For 8 crystals that contain arsenic we calculated the band gap, Poisson's ratio and transverse speed of sound with PBE in GPAW, and the table collects the results.

| crystal | structure | band gap (eV) | Poisson's ratio | transverse speed of sound (km/s) |
|---|---|---|---|---|
| CaCdAsI | Pmm2 | 1.09 | 0.378 | 1.1 |
| In2AsP | P-4m2 | 0.00 | 0.280 | 2.4 |
| Al4As3P | Pm-3m | 0.00 | 0.320 | 2.9 |
| BaCuRuAs2 | I-4m2 | 0.00 | 0.342 | 1.8 |
| Al4SbAs3 | Amm2 | 0.75 | 0.254 | 3.1 |
| TiAs | rock salt | 0.00 | 0.277 | 3.3 |
| PdAs2 | Pa-3 | 0.00 | 0.300 | 2.6 |
| HfAs | rock salt | 0.00 | 0.298 | 2.4 |

If you sort by Poisson's ratio, the transverse speed of sound tends to drop as you go along. It is a tendency, not a strict rule. One pair that breaks the pattern is Al4As3P and In2AsP. The Poisson's ratio of Al4As3P is 0.320 and that of In2AsP is 0.280, yet the transverse speed of sound of Al4As3P, 2.9 km/s, is higher than the 2.4 km/s of In2AsP. The Poisson's ratio spans from 0.254 for Al4SbAs3 up to 0.378 for CaCdAsI. For In2AsP and TiAs the Poisson's ratio is almost equal, 0.280 versus 0.277. The transverse speed of sound is not: 2.4 km/s versus 3.3 km/s.